# Bulk modulus and mean nearest-neighbour distance for a set of crystals of four elements

This file holds bulk modulus and mean nearest-neighbour distance for 16 crystals of four elements. The values come from MACE-MPA-0+D3(BJ) calculations run in MACE. Unlike the other values, the mean atomic mass does not come from the calculations. It is fixed by the formula.

| crystal | bulk modulus (GPa) | mean atomic mass (u) | mean nearest-neighbour distance (Å) |
|---|---|---|---|
| SiGeBi2Te6 (P31m) | 29.2 | 128.43 | 2.6389 |
| In3BiTe5Se (Cm) | 36.7 | 127.04 | 2.9127 |
| Cs2Sn2I3Br3 (Pmmm) | 19.6 | 112.37 | 3.2028 |
| Sb2SeSI2 (Pmc2_1) | 21.7 | 101.39 | 2.7599 |
| MgZn2CdTe4 (Pm) | 45.2 | 97.23 | 2.6929 |
| ScBiTeO2 (I4mm) | 92.1 | 82.71 | 2.3913 |
| Zr3Hf4TiS16 (P-3m1) | 44.5 | 64.52 | 2.5130 |
| KNaLi2Te2 (Pmma) | 26.8 | 55.19 | 2.9342 |
| Al6Sb2As3P (Cm) | 79.5 | 55.10 | 2.4394 |
| NaLiTa2O6 (R3) | 124.4 | 48.78 | 1.9883 |
| ErYV2O8 (I-4) | 145.9 | 40.50 | 1.8529 |
| YScCO (P6_3mc) | 136.2 | 40.47 | 2.1566 |
| ScGaCu2O4 (P-3m1) | 130.8 | 38.22 | 1.9066 |
| Sc2SiSnO7 (Cm) | 117.9 | 31.70 | 1.8266 |
| Al2SiGeO7 (Cm) | 168.5 | 24.24 | 1.7095 |
| Mg4TiSiO8 (F-43m) | 168.3 | 21.51 | 1.8421 |

Among these crystals, the bulk modulus of Al2SiGeO7 is highest, at 168.5 GPa. The bulk modulus of Cs2Sn2I3Br3 is lowest, at 19.6 GPa. In most cases, the mean nearest-neighbour distance is smaller where the bulk modulus is higher. This is a tendency, not a rule. YScCO is an exception. Its bulk modulus is higher than that of Sc2SiSnO7 (136.2 GPa against 117.9 GPa). Yet its mean nearest-neighbour distance is larger: 2.1566 Å against 1.8266 Å. 8 crystals in the table contain oxygen. Their mean bulk modulus is 135.5 GPa, against 37.9 GPa for the rest.